Calculated net spin moment per atom and formation energy of crystals that contain niobium

The table below lists the net spin moment per atom and formation energy I have calculated so far for 12 crystals that contain niobium, using PBE in VASP.

```
crystal,structure,net moment per atom (μB),formation energy (eV/atom)
Nb3Ni2Ir,Pmma,0.00,-0.27
Nb3Co2Rh3,Pbam,0.10,-0.26
TaNb2Ni3,Pmma,0.00,-0.16
Nb3GaCo2,Fd-3m,0.00,-0.18
NbMn4Ni4As4,I4/m,0.99,-0.22
TaNb2Mn3Co6,P6_3mc,0.49,-0.12
Nb2CrFeCo8,P6_3mc,1.20,-0.01
NbV3In2B,Fd-3m,0.00,0.24
LaTi2NbO7,Cmcm,0.18,-2.92
Nb5V2Ni6,R-3m,0.00,-0.18
Nb2Cr4Ge5,Ibam,0.00,-0.16
Li2NbV3O8,R-3m,0.40,-2.38
```

NbV3In2B comes out with the highest formation energy in the table, 0.24 eV/atom, while the lowest formation energy, −2.92 eV/atom, belongs to LaTi2NbO7. Knowing the formation energy of a crystal here tells me little about its net spin moment per atom.